Computed lattice parameter a and formation energy of crystals of space group P4/m that contain carbon

Listed are 6 crystals of space group P4/m that contain carbon with their lattice parameter a and formation energy, all calculated with PBEsol as implemented in VASP 6.6.1.

| crystal | a (Å) | formation energy (eV/atom) |
|---|---|---|
| SrHfB4C4 | 5.3422 | −0.2531 |
| CaMnB4C4 | 5.3040 | 0.0517 |
| LaLuB4C4 | 5.3566 | −0.4273 |
| CaTiB4C4 | 5.2826 | −0.2374 |
| CaTaB4C4 | 5.2877 | −0.1201 |
| LaYB4C4 | 5.3641 | −0.4731 |

Crystals with a higher formation energy mostly have a smaller lattice parameter a, though not without exception. CaMnB4C4 and CaTiB4C4 go against this tendency: CaMnB4C4 has the higher formation energy (0.0517 eV/atom against −0.2374 eV/atom), yet its lattice parameter a is larger (5.3040 Å against 5.2826 Å).

Calculations of this kind do not show whether all of these crystals can be made. Some of them exist only on paper.